Below you will find 6 crystals of space group P4mm that contain oxygen. Their effective electron mass and minimum direct gap were calculated with revTPSS, and VASP was the program used. As a preparation step, all crystal structures were relaxed with rev-vdW-DF2. Strictly speaking, the mean atomic mass is not a result of these calculations but a value that follows from the formula.

| crystal | mean atomic mass (u) | electron mass (mₑ) | minimum direct gap (eV) |
|---|---|---|---|
| MgGeO2 | 32.23 | 0.563 | 1.647 |
| MgGe3O4 | 38.27 | 0.435 | 1.597 |
| MgSnO2 | 43.75 | 0.630 | 1.756 |
| MgSn3O4 | 55.55 | 0.462 | 1.753 |
| MgPbO2 | 65.88 | 0.684 | 2.058 |
| MgPb3O4 | 88.74 | 0.435 | 1.970 |

Looking down the column, MgPbO2 has the largest minimum direct gap in the table (2.058 eV), while MgGe3O4 has the smallest (1.597 eV). One trend stands out: when the minimum direct gap is larger, the mean atomic mass is in most cases higher too. Looking closely, MgGeO2 and MgGe3O4 do not fit the pattern. The minimum direct gap is 1.647 eV for MgGeO2 and 1.597 eV for MgGe3O4, while the mean atomic mass is 32.23 u for MgGeO2 and 38.27 u for MgGe3O4, so the mean atomic mass of MgGeO2 is lower. Here is a series in which only one element moves down its group: MgGeO2 1.647 eV, MgSnO2 1.756 eV, MgPbO2 2.058 eV. The minimum direct gap grows with each step.